Crystals of space group P4/nbm compared by bulk modulus, shear modulus, elastic constant C13 and lattice parameter a

Here we compare bulk modulus, shear modulus, elastic constant C13 and lattice parameter a for 7 crystals of space group P4/nbm. The values come from calculations with MACE-MPA-0, run in MACE.

\begin{tabular}{lrrrr}
\hline
crystal & bulk modulus (GPa) & shear modulus (GPa) & C13 (GPa) & a (Å) \\
\hline
LaSi6 & 98.5 & 26 & 74 & 5.6485 \\
PtGe4 & 80.1 & 23 & 72 & 6.0392 \\
LaAl6 & 75.9 & 24 & 54 & 5.9653 \\
LaIn6 & 46.4 & 12 & 35 & 6.6685 \\
NiBi4 & 44.7 & 10 & 29 & 6.6495 \\
CsErS4 & 42.2 & 20 & 18 & 5.9206 \\
CsErSe4 & 38.2 & 17 & 17 & 6.2393 \\
\hline
\end{tabular}

The largest lattice parameter a belongs to LaIn6 (6.6685 Å). The smallest lattice parameter a belongs to LaSi6 (5.6485 Å). In most cases, the lattice parameter a is smaller when the shear modulus is higher. This is a tendency, not a law. Not every crystal fits. PtGe4 has a higher shear modulus than CsErS4 (23 GPa against 20 GPa), but a larger lattice parameter a (6.0392 Å against 5.9206 Å).